Results for films that contain nitrogen: ionisation energy and minimum direct gap

Below are 9 films that contain nitrogen. Their ionisation energy and minimum direct gap come from calculations with PBE+D3, run in SIESTA. The crystal structures were relaxed beforehand with PBE, a different method from the one used for these values.

| crystal | crystal structure | film | ionisation energy (eV) | minimum direct gap (eV) |
|---|---|---|---|---|
| NaGeN(11-20) | P6_3mc | 6.2 Å | 2.986 | 0.86 |
| Mg2SiSnN4(100) | I-4 | 4.7 Å | 4.260 | 0.87 |
| AlCuNCl(11-20) | P3m1 | 4.9 Å | 4.902 | 1.10 |
| Al2InN3(11-20) | P3m1 | 9.8 Å | 5.134 | 1.20 |
| ZnGeN2(100) | Pna2_1 | 13.8 Å | 5.219 | 1.08 |
| GaAlN2(010) | Cm | 4.8 Å | 5.363 | 1.58 |
| GaN(10-10) | wurtzite | 8.4 Å | 5.532 | 1.67 |
| AlN(11-20) | wurtzite | 9.4 Å | 5.786 | 3.04 |
| Si3N4(0001) | P6_3/m | 5.9 Å | 6.043 | 2.19 |

Of all the crystals here, AlN(11-20) has the largest minimum direct gap, with 3.04 eV. The smallest minimum direct gap is found for NaGeN(11-20), with 0.86 eV. On the whole, a larger minimum direct gap goes with a higher ionisation energy in this table. A few crystals may not follow this. AlCuNCl(11-20) and ZnGeN2(100) go against this tendency. AlCuNCl(11-20) has the larger minimum direct gap of the two (1.10 eV and 1.08 eV), but its ionisation energy of 4.902 eV is lower than that of ZnGeN2(100), which is 5.219 eV.